# Computed values of refractive index and effective electron mass for crystals that contain thallium

The refractive index and effective electron mass of 8 crystals that contain thallium were obtained from PBEsol calculations run in VASP, and the results are tabulated here.

```
crystal           long-wavelength refractive index  electron mass (mₑ)
TlF (CsCl type)                               2.44                 0.2
TaTl3O4 (I-43m)                               2.41                 0.4
NaTlCl2 (P4/mmm)                              2.05                 0.5
TlBiCl4 (Cmmm)                                2.04                 0.5
TlNO3 (R3m)                                   1.81                 1.7
CsTiTlF6 (P3m1)                               1.65                 7.0
Tl2SiF6 (Fm-3m)                               1.64                 0.5
KNa2TlF6 (Fm-3m)                              1.43                 0.7
```

The largest effective electron mass in the table, 7.0 mₑ, was found for CsTiTlF6. The smallest, 0.2 mₑ, was found for TlF. Crystals with a higher refractive index mostly had a smaller effective electron mass. TlNO3 and Tl2SiF6 went against this. With a refractive index of 1.81, TlNO3 exceeded Tl2SiF6, at 1.64, yet the effective electron mass of TlNO3 was 1.7 mₑ and thus larger than the 0.5 mₑ of Tl2SiF6. Although CsTiTlF6 and Tl2SiF6 were almost equal in refractive index (1.65 and 1.64), their effective electron mass was not: 7.0 mₑ for CsTiTlF6 and 0.5 mₑ for Tl2SiF6.